# Density, band gap and effective electron mass of crystals that contain germanium

I calculated the density, band gap and effective electron mass of 9 crystals that contain germanium with PBEsol in Quantum ESPRESSO, and the table below lists the results.

```
crystal,structure,density (g/cm³),band gap (eV),electron mass (mₑ)
Ca2TiGeN4,I-4,3.890,2.8,1.02
Hf2SiGeO8,Cmm2,7.726,2.8,0.59
Li4Ti2SiGeO10,P-4m2,3.425,3.5,2.15
ZrSi2GeO8,P3m1,2.326,4.4,0.72
GeO2,P3_121,4.249,3.4,0.40
GeC,R3m,5.917,1.9,0.35
V4Co4SiGe3,P-43m,7.125,0.6,0.38
Li8GeO6,P6_3cm,2.673,3.6,0.61
SiGeO4,Fmmm,2.343,4.0,0.53
```

The largest band gap here belongs to ZrSi2GeO8, at 4.4 eV. At the other end is V4Co4SiGe3, with 0.6 eV. Crystals with a higher density mostly have a smaller band gap, though not without exceptions. An exception I find is Hf2SiGeO8, whose density (7.726 g/cm³) is higher than that of GeC (5.917 g/cm³) while its band gap (2.8 eV) is larger than that of GeC (1.9 eV). The 6 crystals that contain oxygen have a mean band gap of 3.6 eV, the others one of 1.8 eV.

I expect these PBEsol band gaps to be smaller than measured ones, as is usual for this method.